### Distance to the site's neighbours, substitution energy and density of states near the Fermi level for a set of point defects in crystals that contain nitrogen

For 6 point defects in crystals that contain nitrogen, we calculated distance to the site's neighbours, substitution energy and density of states near the Fermi level with HSE06, using the unnamed plane-wave code. The results are given in the following table.

```
crystal  crystal structure                            defect  mean distance to neighbours (Å)  substitution energy (eV)  DOS within 0.4 eV of the Fermi level (states/eV per atom)
TiN              rock salt        Gd-doped, cell of 32 atoms                           2.2550                     2.404                                                        0.3
MoN                 P6_3mc        Cr-doped, cell of 32 atoms                           2.1072                     0.938                                                        0.3
ZrN              rock salt        Sb-doped, cell of 32 atoms                           2.3044                     7.388                                                        0.3
W2N3                     –  O-doped, sheet, cell of 35 atoms                           2.0551                    −3.403                                                        0.2
ZrHfN2               P-6m2        Mo-doped, cell of 36 atoms                           2.2399                     3.249                                                        0.2
NbN              NiAs type        Cu-doped, cell of 36 atoms                           2.2668                     3.838                                                        0.2
```

The substitution energy ranges from −3.403 eV for O-doped W2N3 to 7.388 eV for Sb-doped ZrN. The substitution energy and the distance to the site's neighbours tend to rise together: a higher substitution energy usually comes with a larger distance to the site's neighbours. An exception is found in Mo-doped ZrHfN2 and Gd-doped TiN. The substitution energy is 3.249 eV for Mo-doped ZrHfN2 and 2.404 eV for Gd-doped TiN, so Mo-doped ZrHfN2 has the higher substitution energy, while its distance to the site's neighbours, 2.2399 Å, is smaller than that of Gd-doped TiN, 2.2550 Å. Defect energies here refer to neutral defects and to exchange of atoms with the pure elements.